### Density and volume per atom for crystals of space group Fd-3m

Using LDA as implemented in VASP, the density and volume per atom were calculated for 17 crystals of space group Fd-3m. The results are shown below.

```
crystal   density (g/cm³)  volume per atom (Å³)
CsSbP2               2.91                45.110
Si3N4                4.07                 8.184
ScAlN2               4.35                 9.543
RbMo2O6              4.68                14.734
ScZn                 5.35                17.116
MgZnO2               5.48                 9.218
TiTe2                6.57                25.545
GeSnTe2              6.64                27.914
Sn3N4                7.55                12.944
Ti2Bi2O7             7.79                12.126
Nb                   8.47                18.210
Y2Pt2O7              8.84                11.608
Ru2Bi2O7             9.23                11.976
Rh2Bi2O7             9.30                11.938
HfNbC2              10.70                11.466
Ta                  16.76                17.933
PdPt                17.28                14.488
```

In this set, no crystal has a density above that of PdPt (17.28 g/cm³), and none has one below that of CsSbP2 (2.91 g/cm³). In this table, the volume per atom and the density show no clear relation. Two quantities fix the density: the mean atomic mass and the volume per atom. Their ratio, with u and Å³ as units and multiplied by 1.6605, gives the density in g/cm³.